## Density and density of states near the Fermi level computed for a set of crystals of space group I4/mmm

This table holds the density and density of states near the Fermi level for 15 crystals of space group I4/mmm. None of it is measured: the numbers were computed with r2SCAN, using VASP 6.6.1. The mean atomic mass is not a calculated result. It follows directly from the formula.

```
crystal     density (g/cm³)  mean atomic mass (u)  DOS within 0.2 eV of the Fermi level (states/eV per atom)
TiAl2                  3.53                    34                                                       0.48
ZrV2N3                 6.46                    39                                                       0.62
YSi2                   3.64                    48                                                       0.31
LiCu3                  7.07                    49                                                       0.29
Mg2HgO3                7.13                    50                                                       0.04
SrFe2P2                5.31                    52                                                       0.47
ScAl2GaAs4             5.05                    59                                                       0.33
Ti2Ta3C5              10.74                    70                                                       0.29
YRu2P2                 7.54                    71                                                       0.34
SrGa4                  5.81                    73                                                       0.19
LiCu2Sb2               6.00                    76                                                       0.22
TiW2N3                12.29                    76                                                       0.43
SrHg2Si2               7.92                   109                                                       0.18
Au3Sn                 15.44                   177                                                       0.23
Ir                    21.63                   192                                                       1.10
```

No crystal in the table has a density above that of Ir (21.63 g/cm³) or below that of TiAl2 (3.53 g/cm³). If you sort by mean atomic mass, you will see the density climb along with it for most of the crystals, though not for every one.

For ScAl2GaAs4 and ZrV2N3 the rule breaks down. The mean atomic mass is 59 u for ScAl2GaAs4 and 39 u for ZrV2N3, while the density is 5.05 g/cm³ for ScAl2GaAs4 and 6.46 g/cm³ for ZrV2N3, so the density of ScAl2GaAs4 is lower. It may look odd that ScAl2GaAs4 is less dense than ZrV2N3 while its atoms are heavier. The explanation is the volume per atom: 19.23 Å³ for ScAl2GaAs4 against 10.07 Å³ for ZrV2N3. Since density is mean atomic mass over volume per atom, the extra room more than makes up for the heavier atoms.